For 19 crystals that contain caesium, band gaps were calculated with GLLB-SC in GPAW and are tabulated below. All crystal structures had been relaxed with PBEsol prior to these calculations. The mean atomic mass requires no calculation beyond the formula.

```json
[
  {"crystal": "CsAlO2", "structure": "Fd-3m", "mean atomic mass (u)": 48, "band gap (eV)": 8.2},
  {"crystal": "Cs2CdS2O6", "structure": "R-3m", "mean atomic mass (u)": 49, "band gap (eV)": 5.8},
  {"crystal": "Cs2LiYCl6", "structure": "Fm-3m", "mean atomic mass (u)": 57, "band gap (eV)": 8.4},
  {"crystal": "Cs2NaYCl6", "structure": "Fm-3m", "mean atomic mass (u)": 59, "band gap (eV)": 8.8},
  {"crystal": "Cs2KYCl6", "structure": "Fm-3m", "mean atomic mass (u)": 61, "band gap (eV)": 9.0},
  {"crystal": "Cs2SnCl6", "structure": "Fm-3m", "mean atomic mass (u)": 66, "band gap (eV)": 5.0},
  {"crystal": "Cs2AgBiCl6", "structure": "Fm-3m", "mean atomic mass (u)": 80, "band gap (eV)": 3.1},
  {"crystal": "CsCaBr3", "structure": "cubic perovskite", "mean atomic mass (u)": 83, "band gap (eV)": 8.2},
  {"crystal": "CsK2Sb", "structure": "Heusler", "mean atomic mass (u)": 83, "band gap (eV)": 3.2},
  {"crystal": "CsAgO", "structure": "I4/mmm", "mean atomic mass (u)": 86, "band gap (eV)": 3.7},
  {"crystal": "Cs2HfS3", "structure": "P2_1/m", "mean atomic mass (u)": 90, "band gap (eV)": 3.1},
  {"crystal": "Cs2NbCuSe4", "structure": "Fddd", "mean atomic mass (u)": 92, "band gap (eV)": 2.9},
  {"crystal": "Cs2LiBiBr6", "structure": "Fm-3m", "mean atomic mass (u)": 96, "band gap (eV)": 4.8},
  {"crystal": "Cs2AgSbBr6", "structure": "Fm-3m", "mean atomic mass (u)": 97, "band gap (eV)": 1.5},
  {"crystal": "CsSnBr3", "structure": "cubic perovskite", "mean atomic mass (u)": 98, "band gap (eV)": 0.7},
  {"crystal": "Cs2HgS2", "structure": "Pbam", "mean atomic mass (u)": 106, "band gap (eV)": 4.5},
  {"crystal": "CsCu2I3", "structure": "Cmcm", "mean atomic mass (u)": 107, "band gap (eV)": 3.9},
  {"crystal": "Cs2ZrI6", "structure": "Fm-3m", "mean atomic mass (u)": 124, "band gap (eV)": 3.1},
  {"crystal": "CsPbI3", "structure": "Amm2", "mean atomic mass (u)": 144, "band gap (eV)": 2.4}
]
```

Where the mean atomic mass is higher, the band gap is usually smaller. An exception is Cs2LiBiBr6: its mean atomic mass is higher than that of Cs2AgBiCl6 (96 u against 80 u), yet its band gap is larger (4.8 eV against 3.1 eV).